### Table of mean nearest-neighbour distance and surface energy for films that contain niobium

Listed below are the mean nearest-neighbour distance and surface energy of 15 films that contain niobium. All values were calculated with PBE in Quantum ESPRESSO.

| crystal | crystal structure | film | mean nearest-neighbour distance (Å) | surface energy (J/m²) |
|---|---|---|---|---|
| TaNbO5(100) | Pmn2_1 | 9.6 Å | 1.88 | 0.7 |
| NbVN2(11-20) | P3m1 | 6.2 Å | 1.90 | 1.4 |
| NbAs2(010) | C2/m | 5.1 Å | 2.61 | 1.6 |
| Hf2Nb3(010) | Fmmm | 7.4 Å | 2.83 | 1.7 |
| Nb2AsP(010) | Pc | 9.6 Å | 2.52 | 1.9 |
| NbReSi4(100) | C2/m | 7.9 Å | 2.54 | 1.9 |
| Nb2CO(10-10) | R-3m | 5.5 Å | 2.09 | 1.9 |
| NbPdSi(001) | Pnma | 3.7 Å | 2.48 | 2.1 |
| NbAs(100) | I4_1md | 5.2 Å | 2.57 | 2.3 |
| TiNbP2(100) | Imm2 | 8.3 Å | 2.45 | 2.4 |
| HfNb3N4(100) | Imm2 | 7.5 Å | 2.11 | 2.5 |
| TaNb2N3(10-10) | P-62m | 8.9 Å | 2.11 | 2.5 |
| NbN(11-20) | WC type | 8.9 Å | 2.16 | 2.9 |
| Nb2C(10-10) | CdI2 type | 21.7 Å | 2.18 | 3.0 |
| NbB(001) | Cmcm | 4.8 Å | 2.07 | 3.3 |

The mean nearest-neighbour distance is largest for Hf2Nb3(010) (2.83 Å) and smallest for TaNbO5(100) (1.88 Å). The mean nearest-neighbour distance and the surface energy show no clear relation in this table.